We calculated the outward shift of the neighbours and maximum shift of a host atom for 9 cadmium vacancies in crystals that contain sulfur with Stillinger-Weber in LAMMPS, and the results are listed below.

```
crystal	crystal structure	defect	mean outward shift of neighbours (Å)	max. shift of a host atom (Å)
Cd2SeS	P3m1	Cd vacancy (next to 3 S and 1 Se), cell of 31 atoms	0.0	0.035
Cd4TeSeS2	R3m	Cd vacancy (next to 1 S and 3 Se), cell of 31 atoms	0.0	0.029
Zn3Cd4SeS6	R3m	Cd vacancy (site 2 of 4), cell of 41 atoms	-0.5	0.488
ZnCd2SeS2	I-4m2	Cd vacancy, cell of 29 atoms	-0.1	0.397
Cd7Te2S5	R3m	Cd vacancy (site 2 of 7), cell of 41 atoms	0.0	0.074
Cd5Te4S	R3m	Cd vacancy (site 2 of 5), cell of 29 atoms	0.2	0.249
Cd4TeSe2S	Pm	Cd vacancy (site 3 of 4), cell of 31 atoms	0.0	0.139
Zn2CdS3	R3	Cd vacancy (site 1 of 2), cell of 23 atoms	-0.5	0.512
Cd2HgTeS2	P3m1	Cd vacancy (next to 1 S and 3 Te), cell of 23 atoms	-0.3	0.412
```

The maximum shift of a host atom runs from 0.029 Å for the Cd vacancy in Cd4TeSeS2 up to 0.512 Å for the Cd vacancy in Zn2CdS3. Crystals with a larger maximum shift of a host atom mostly have a smaller outward shift of the neighbours. The trend is not followed by the Cd vacancy in Cd5Te4S and the Cd vacancy in Cd2SeS. The maximum shift of a host atom of the Cd vacancy in Cd5Te4S is larger (0.249 Å, against 0.035 Å for the Cd vacancy in Cd2SeS), while the outward shift of the neighbours of the Cd vacancy in Cd5Te4S, at 0.2 Å, is larger than the 0.0 Å of the Cd vacancy in Cd2SeS. If you take only the 3 crystals that contain zinc, their maximum shift of a host atom averages 0.466 Å, compared with 0.156 Å for the rest.